Calculated volume per atom, formation energy and density of states near the Fermi level of crystals that contain lead

The table lists the volume per atom, formation energy and density of states near the Fermi level of 12 crystals that contain lead, calculated with PBE in the unnamed code.

| crystal | volume per atom (Å³) | formation energy (eV/atom) | DOS within 0.2 eV of the Fermi level (states/eV per atom) |
|---|---|---|---|
| VPbO3 (cubic perovskite) | 11.823 | -1.8516 | 0.4 |
| CuHgPb2O4 (P4/mmm) | 17.244 | -0.6962 | 0.1 |
| InPt5Pb (P4/mmm) | 18.599 | -0.1926 | 0.5 |
| K2SiPbTe4 (C2/m) | 34.293 | -0.4133 | 0.5 |
| TaPb2BiO6 (P4/mmm) | 15.722 | -1.4775 | 0.2 |
| NbPbO3 (cubic perovskite) | 13.630 | -1.9736 | 0.4 |
| La3Ga2TlPb3 (P3) | 29.221 | -0.4495 | 0.7 |
| La4InSnPb4 (P4/m) | 32.500 | -0.5466 | 0.6 |
| Ni3SnPbS2 (R-3m) | 17.650 | -0.3489 | 0.5 |
| AlAg6Pb (Pmm2) | 19.009 | 0.0161 | 0.3 |
| PbSbO3 (cubic perovskite) | 15.074 | -1.0887 | 0.1 |
| Cu2GePbO4 (P-3m1) | 15.316 | -0.6977 | 0.4 |

The largest volume per atom in the table belongs to K2SiPbTe4, at 34.293 Å³. The smallest volume per atom belongs to VPbO3, at 11.823 Å³. Crystals with a larger volume per atom tend to have a higher formation energy. The tendency does not hold for K2SiPbTe4 and AlAg6Pb. Although K2SiPbTe4 has the larger volume per atom, 34.293 Å³ compared with 19.009 Å³, its formation energy of -0.4133 eV/atom is lower than the 0.0161 eV/atom of AlAg6Pb. Averaged over the 6 crystals that contain oxygen, the volume per atom is 14.802 Å³, against 25.212 Å³ for the rest.